## Results for crystals of two elements: mean nearest-neighbour distance, density of states near the Fermi level and Fermi velocity

Calculations with MS-PBEl in VASP 6.6.1 gave the mean nearest-neighbour distance, density of states near the Fermi level and Fermi velocity of 18 crystals of two elements. These values are collected in the table. The mean atomic mass comes from the formula alone. No calculation is needed for it.

```
crystal,structure,mean nearest-neighbour distance (Å),mean atomic mass (u),DOS within 0.2 eV of the Fermi level (states/eV per atom),mean Fermi velocity (×10⁵ m/s)
TaW,Cmmm,2.7661,182.4,0.722,6.73
BaSi2,CdI2 type,2.7374,64.5,0.251,5.60
TiW,Cmmm,2.7298,115.9,1.335,4.16
ZnSe,rock salt,2.6714,72.2,0.327,4.49
AlPt,CsCl type,2.6521,111.0,0.332,9.47
V2In,I4/mmm,2.6361,72.2,0.678,3.60
VW,Cmmm,2.6290,117.4,0.918,4.99
AlCu,P4/mmm,2.5770,45.3,0.279,9.46
NbS,NiAs type,2.5191,62.5,0.654,5.52
NbS,rock salt,2.5156,62.5,0.898,7.24
NbS,I4_1md,2.5084,62.5,0.540,4.78
AlNi,CsCl type,2.4883,42.8,0.414,7.02
MnSi,CsCl type,2.3981,41.5,0.954,4.02
BAs,NiAs type,2.3098,42.9,0.307,11.70
BAs,rock salt,2.2934,42.9,0.376,12.78
TiN,rock salt,2.1248,30.9,0.407,7.33
CrB2,P6/mmm,1.9178,24.5,0.405,3.42
MnB2,P6/mmm,1.9007,25.5,0.301,5.04
```

In most pairs of crystals, the one with the higher mean atomic mass also has the larger mean nearest-neighbour distance. VW is an exception. Its mean atomic mass is higher than that of BaSi2, 117.4 u against 64.5 u. Yet its mean nearest-neighbour distance is smaller, 2.6290 Å against 2.7374 Å. The mean nearest-neighbour distance ranges from 1.9007 Å for MnB2 to 2.7661 Å for TaW.